Computed mean nearest-neighbour distance and surface energy in films with (001) faces that contain aluminium

The following table gives the mean nearest-neighbour distance and surface energy of 9 films with (001) faces that contain aluminium. Every value in it was calculated with PET-MAD-S 1.6 in UPET 0.3.1.

| crystal | crystal structure | film | mean nearest-neighbour distance (Å) | surface energy (J/m²) |
|---|---|---|---|---|
| Al2CuAg2(001) | Immm | 6.8 Å | 2.609 | 1.3 |
| Y2Al3As2(001) | C2/m | 21.0 Å | 2.733 | 0.7 |
| AlAg8(001) | I4/mmm | 8.1 Å | 2.804 | 1.1 |
| Zn2Al3(001) | Immm | 7.1 Å | 2.738 | 1.0 |
| ScAlN2(001) | I4_1/amd | 6.3 Å | 2.045 | 1.7 |
| AlCu3(001) | Pmmn | 9.1 Å | 2.523 | 1.7 |
| TiAl2(001) | I4_1/amd | 17.9 Å | 2.726 | 1.7 |
| MgAl(001) | Fd-3m | 8.5 Å | 2.869 | 0.9 |
| Al2Cu(001) | Immm | 8.3 Å | 2.634 | 1.1 |

On the whole, crystals with a higher surface energy have a smaller mean nearest-neighbour distance, though the rule is not strict. Compare AlAg8(001) and Y2Al3As2(001). The surface energy is 1.1 J/m² for AlAg8(001) and 0.7 J/m² for Y2Al3As2(001), the mean nearest-neighbour distance 2.804 Å and 2.733 Å. Here the crystal with the higher surface energy has the larger mean nearest-neighbour distance, contrary to the trend. Likewise, TiAl2(001) has a higher surface energy than Al2CuAg2(001), at 1.7 J/m² compared with 1.3 J/m², while its mean nearest-neighbour distance, 2.726 Å, is larger than that of Al2CuAg2(001), which is 2.609 Å.